Calculations with LDA in VASP 6.6.1 were carried out for 17 crystals that contain hafnium, and the resulting Young's modulus, formation energy and elastic constant C33 are collected in the table.

```json
[
  {"crystal": "HfSe2", "structure": "CdI2 type", "Young's modulus (GPa)": 66.60, "formation energy (eV/atom)": -1.3299, "C33 (GPa)": 44.8},
  {"crystal": "HfSeS", "structure": "P3m1", "Young's modulus (GPa)": 68.81, "formation energy (eV/atom)": -1.5175, "C33 (GPa)": 45.4},
  {"crystal": "HfTi2Fe", "structure": "P4/mmm", "Young's modulus (GPa)": 155.74, "formation energy (eV/atom)": -0.2205, "C33 (GPa)": 207.8},
  {"crystal": "Hf2AgIrSn2", "structure": "R3m", "Young's modulus (GPa)": 165.07, "formation energy (eV/atom)": -0.5450, "C33 (GPa)": 236.6},
  {"crystal": "MgHf2ZnO6", "structure": "R3", "Young's modulus (GPa)": 180.19, "formation energy (eV/atom)": -3.2804, "C33 (GPa)": 243.1},
  {"crystal": "ZrHfNi2Sn2", "structure": "R3m", "Young's modulus (GPa)": 215.54, "formation energy (eV/atom)": -0.7569, "C33 (GPa)": 252.1},
  {"crystal": "Sr2HfTiO6", "structure": "P4mm", "Young's modulus (GPa)": 246.31, "formation energy (eV/atom)": -3.6777, "C33 (GPa)": 260.0},
  {"crystal": "HfGeO4", "structure": "I-4m2", "Young's modulus (GPa)": 168.61, "formation energy (eV/atom)": -2.9131, "C33 (GPa)": 278.0},
  {"crystal": "HfSiO4", "structure": "I-4m2", "Young's modulus (GPa)": 199.57, "formation energy (eV/atom)": -3.3705, "C33 (GPa)": 344.2},
  {"crystal": "BaHf2PbO6", "structure": "P4/mmm", "Young's modulus (GPa)": 262.27, "formation energy (eV/atom)": -3.3441, "C33 (GPa)": 382.0},
  {"crystal": "BaCaHf2O6", "structure": "P4/mmm", "Young's modulus (GPa)": 246.59, "formation energy (eV/atom)": -3.7181, "C33 (GPa)": 395.5},
  {"crystal": "ZrHfGe2O8", "structure": "I-4m2", "Young's modulus (GPa)": 240.99, "formation energy (eV/atom)": -2.9869, "C33 (GPa)": 476.0},
  {"crystal": "ZrHfSiGeO8", "structure": "I-4m2", "Young's modulus (GPa)": 262.59, "formation energy (eV/atom)": -3.2905, "C33 (GPa)": 488.6},
  {"crystal": "HfSi4GeN8", "structure": "R3m", "Young's modulus (GPa)": 443.35, "formation energy (eV/atom)": -1.1473, "C33 (GPa)": 527.9},
  {"crystal": "HfCrW2N2", "structure": "P4mm", "Young's modulus (GPa)": 434.27, "formation energy (eV/atom)": -0.8982, "C33 (GPa)": 552.6},
  {"crystal": "HfTiN2", "structure": "P4/mmm", "Young's modulus (GPa)": 476.33, "formation energy (eV/atom)": -2.1591, "C33 (GPa)": 689.0},
  {"crystal": "HfNbN2", "structure": "P4/mmm", "Young's modulus (GPa)": 420.44, "formation energy (eV/atom)": -1.8215, "C33 (GPa)": 703.8}
]
```

On the whole, elastic constant C33 increases along with Young's modulus: where the Young's modulus is higher, the elastic constant C33 is usually higher too. An exception is found for ZrHfNi2Sn2 and HfGeO4: ZrHfNi2Sn2 has the higher Young's modulus of the two (215.54 GPa against 168.61 GPa), yet its elastic constant C33 is lower (252.1 GPa against 278.0 GPa). The 4 crystals that contain nitrogen have a mean Young's modulus of 443.60 GPa. For the remaining crystals it is 190.68 GPa. The lowest Young's modulus is obtained for HfSe2 (66.60 GPa) and the highest Young's modulus for HfTiN2 (476.33 GPa).

These results say nothing about whether all the crystals can be produced. Some of them are purely hypothetical.